Table of density and mean nearest-neighbour distance for crystals that contain nitrogen

For 10 crystals that contain nitrogen, the density and mean nearest-neighbour distance were calculated with r2SCAN in VASP 6.6.1 and collected in the table below. No calculation was needed for the mean atomic mass, which followed from the formula.

<table>
<tr><th>crystal</th><th>density (g/cm³)</th><th>mean nearest-neighbour distance (Å)</th><th>mean atomic mass (u)</th></tr>
<tr><td>GaAuNCl (R3m)</td><td>8.49</td><td>2.371</td><td>79.0</td></tr>
<tr><td>Zr4HfN5 (I4/mmm)</td><td>8.52</td><td>2.271</td><td>61.3</td></tr>
<tr><td>Ta2NbVC2N2 (P3m1)</td><td>10.88</td><td>2.195</td><td>69.7</td></tr>
<tr><td>HfNb5CN5 (P3m1)</td><td>9.11</td><td>2.194</td><td>60.4</td></tr>
<tr><td>Ti6C5N (P-3m1)</td><td>4.97</td><td>2.143</td><td>30.1</td></tr>
<tr><td>PdCu3N (Pm-3m)</td><td>9.06</td><td>2.084</td><td>62.2</td></tr>
<tr><td>Ta4NbVN6 (P3)</td><td>11.88</td><td>2.071</td><td>79.3</td></tr>
<tr><td>Y2In3BN6 (Cm)</td><td>5.86</td><td>2.004</td><td>51.4</td></tr>
<tr><td>Ga6InN7 (R3m)</td><td>6.23</td><td>1.955</td><td>45.1</td></tr>
<tr><td>Al3In2B3N8 (Pm)</td><td>4.87</td><td>1.729</td><td>28.4</td></tr>
</table>

- Where the mean atomic mass was higher, the density was mostly higher too.
- Not every pair followed it. GaAuNCl had a higher mean atomic mass than HfNb5CN5 (79.0 u against 60.4 u), but a density of 8.49 g/cm³, which was lower than the 9.11 g/cm³ of HfNb5CN5.
- The volume per atom of GaAuNCl is 15.5 Å³, while that of HfNb5CN5 is 11.0 Å³. This is why GaAuNCl ends up less dense than HfNb5CN5, even though its atoms are heavier on average.
- The 3 crystals that contain niobium had a mean density of 10.62 g/cm³, the others one of 6.86 g/cm³.
- GaAuNCl and Ta4NbVN6 showed that a similar mean atomic mass (79.0 u against 79.3 u) need not mean a similar density: they had 8.49 g/cm³ and 11.88 g/cm³.